### Calculated work function and density of states near the Fermi level of films that contain molybdenum

This table contains calculated values of work function and density of states near the Fermi level for 13 films that contain molybdenum. All calculations were done in CP2K using LDA. The crystal structures had been relaxed with PBEsol before these calculations.

| crystal | crystal structure | film | work function (eV) | DOS within 0.2 eV of the Fermi level (states/eV per atom) |
|---|---|---|---|---|
| MoSi2(001) | I4/mmm | 3.9 Å | 4.66 | 1.203 |
| VCo2MoSi2(100) | Pmn2_1 | 7.1 Å | 4.97 | 1.065 |
| Ti2AlMo(110) | Heusler | 8.9 Å | 4.65 | 1.031 |
| VMoC(100) | I-4m2 | 8.3 Å | 4.71 | 0.916 |
| AlMoSi(0001) | P3_212 | 6.6 Å | 4.50 | 0.813 |
| MoSi(001) | P2_13 | 7.3 Å | 4.64 | 0.729 |
| MoSiGe(110) | I4mm | 4.6 Å | 4.66 | 0.727 |
| MoAs(11-20) | P6_3/mmc | 8.3 Å | 4.98 | 0.666 |
| ZrMoN2(11-20) | P-6m2 | 8.9 Å | 4.08 | 0.662 |
| CrMoCN(11-20) | P3m1 | 7.0 Å | 4.54 | 0.539 |
| Ti2Mo2CN3(100) | Imm2 | 7.2 Å | 4.13 | 0.522 |
| MoGe2(100) | Pnma | 12.6 Å | 4.98 | 0.483 |
| MoB2(11-20) | R-3m | 6.0 Å | 5.23 | 0.444 |

A clear trend of the density of states near the Fermi level with the work function is not found for these crystals. VCo2MoSi2(100) and MoAs(11-20) differ little in work function (4.97 eV against 4.98 eV) but clearly in density of states near the Fermi level (1.065 states/eV per atom against 0.666 states/eV per atom).